Below, 14 crystals that contain indium are compared by their Young's modulus and maximum zone-centre phonon frequency without LO shift. Every entry is a calculated result, obtained with PET-MAD-S 1.6+D3(BJ) in UPET. Such calculations do not establish that the crystals can be made. Some of them have been described only on paper.

| crystal | structure | Young's modulus (GPa) | max. phonon at Γ, no LO shift (cm⁻¹) |
|---|---|---|---|
| In3SbSe4S2 | Cm | 30.41 | 304.05 |
| InAsS4 | I-4 | 31.35 | 415.22 |
| Ga3In3Te2Se4 | Cm | 40.92 | 292.21 |
| In4SeS3 | P3m1 | 42.14 | 295.60 |
| GaIn2Se3 | P1 | 42.94 | 262.24 |
| Ga7InTe3Se5 | P3m1 | 44.71 | 305.75 |
| Ga2In2Se3S | P3m1 | 46.92 | 302.81 |
| In6As5P | P3m1 | 69.36 | 312.72 |
| Li2InBiS4 | C2/m | 79.75 | 292.58 |
| YInN2 | R3m | 99.09 | 571.48 |
| Al2Ga3InP6 | R3 | 114.68 | 453.33 |
| ScInO3 | R32 | 203.62 | 636.26 |
| Ga3In2N5 | I-4m2 | 213.13 | 675.55 |
| YAlInN3 | P3m1 | 268.91 | 673.40 |

The maximum zone-centre phonon frequency without LO shift ranges from 262.24 cm⁻¹ for GaIn2Se3 to 675.55 cm⁻¹ for Ga3In2N5. Crystals with a higher maximum zone-centre phonon frequency without LO shift tend to have a higher Young's modulus as well.

InAsS4 and Li2InBiS4 run against this tendency. InAsS4 has the higher maximum zone-centre phonon frequency without LO shift (415.22 cm⁻¹ against 292.58 cm⁻¹), yet its Young's modulus is lower (31.35 GPa against 79.75 GPa). The 3 crystals that contain nitrogen have a mean maximum zone-centre phonon frequency without LO shift of 640.14 cm⁻¹. For the others, the mean is 352.07 cm⁻¹.